## Calculated values of mean nearest-neighbour distance, bulk modulus and Young's modulus for crystals of space group Imm2

Using SevenNet-0 in SevenNet, we calculate the mean nearest-neighbour distance, bulk modulus and Young's modulus for each of 9 crystals of space group Imm2. The table shows the values.

| crystal | mean nearest-neighbour distance (Å) | bulk modulus (GPa) | Young's modulus (GPa) |
|---|---|---|---|
| Ba3SrBiSb | 3.5299 | 21.9 | 24 |
| SrLaBi | 3.3944 | 34.4 | 31 |
| ZrHfNb2W2 | 2.8592 | 172.9 | 86 |
| ScAu7Pt | 2.8546 | 132.4 | 36 |
| MgHg2Te2S | 2.7073 | 36.5 | 27 |
| Zr2HfNi3Sn3 | 2.6466 | 119.2 | 85 |
| AlGa3InAs5 | 2.5117 | 54.9 | 64 |
| ScTa2FeO8 | 1.9939 | 185.5 | 217 |
| Al3PN2 | 1.9875 | 127.3 | 155 |

The mean nearest-neighbour distance ranges from 1.9875 Å for Al3PN2 to 3.5299 Å for Ba3SrBiSb. As a tendency, the table pairs a larger mean nearest-neighbour distance with a lower Young's modulus. ZrHfNb2W2 and MgHg2Te2S go against this tendency. The mean nearest-neighbour distance of ZrHfNb2W2 is larger (2.8592 Å against 2.7073 Å), yet its Young's modulus is higher (86 GPa against 27 GPa).